# Calculated surface energy and work function for films with (110) faces that contain strontium

We calculated the surface energy and work function of 8 films with (110) faces that contain strontium with PBEsol, using Quantum ESPRESSO 7.5, and collect the values below.

```
crystal       crystal structure    film  surface energy (J/m²)  work function (eV)
SrB6(110)                 Pm-3m  11.8 Å                   3.05               4.955
SrLi4N2(110)           I4_1/amd   4.0 Å                   1.44               2.925
SrSi2(110)             I4_1/amd   7.8 Å                   0.82               3.389
BaSrCa8(110)               P4/m  12.4 Å                   0.57               2.755
SrSnP(110)               P4/nmm   9.2 Å                   0.44               3.530
Ba3Sr(110)                Fm-3m   3.4 Å                   0.42               2.399
Sr(110)                     bcc   6.6 Å                   0.39               2.472
SrCu2N2(110)               P2/m   5.0 Å                   0.21               2.650
```

In most pairs of crystals, the one with the larger work function also has the higher surface energy. An exception appears between SrSnP(110) (work function 3.530 eV, surface energy 0.44 J/m²) and SrLi4N2(110) (work function 2.925 eV, surface energy 1.44 J/m²). The work function is larger for SrSnP(110), but its surface energy is lower. The comparison of SrCu2N2(110) with Ba3Sr(110) gives one more exception. With 2.650 eV, the work function of SrCu2N2(110) is larger than the 2.399 eV of Ba3Sr(110), but the surface energy of SrCu2N2(110) is lower, 0.21 J/m² against 0.42 J/m². No crystal in the table exceeds the work function of SrB6(110), and none falls below that of Ba3Sr(110).